Crystals that contain zirconium compared by density, minimum optical phonon frequency and minimum direct gap

This covers 8 crystals that contain zirconium. The density, minimum optical phonon frequency and minimum direct gap in the table were all obtained from r2SCAN+D3(BJ)-ATM calculations in the unnamed plane-wave code.

```
crystal           structure  density (g/cm³)  min. optical phonon at Γ (cm⁻¹)  minimum direct gap (eV)
ZrTiO4                I-4m2              4.4                          −145.87                     2.94
ZrTi3O8                Cmmm              4.6                           −95.77                     2.47
NaLaZr2O6              Amm2              5.2                           −72.44                     4.20
ZrSn3S8                R-3m              4.2                            28.29                     1.07
Zr3Ge3N8               Imm2              5.9                           103.76                     1.59
BaZrO3     cubic perovskite              6.2                           106.71                     3.97
Zr2SiGeO8             I-4m2              5.0                           118.32                     5.49
ZrHfO4                I-4m2              6.5                           130.78                     4.86
```

As a rule, a higher density goes along with a higher minimum optical phonon frequency in this table, though it doesn't hold for every pair. ZrTi3O8 doesn't fit that tendency. Its density is higher than that of ZrSn3S8 (4.6 g/cm³ against 4.2 g/cm³), yet its minimum optical phonon frequency is lower (−95.77 cm⁻¹ against 28.29 cm⁻¹). The same thing happens with Zr3Ge3N8 and Zr2SiGeO8. The density of Zr3Ge3N8 is higher than that of Zr2SiGeO8 (5.9 g/cm³ vs. 5.0 g/cm³), yet its minimum optical phonon frequency is lower (103.76 cm⁻¹ vs. 118.32 cm⁻¹). ZrHfO4 has the highest minimum optical phonon frequency in the table (130.78 cm⁻¹), and ZrTiO4 has the lowest minimum optical phonon frequency (−145.87 cm⁻¹). The phonon frequencies are listed as usual, with imaginary ones given as negative numbers. A negative value therefore means the structure isn't stable in this form.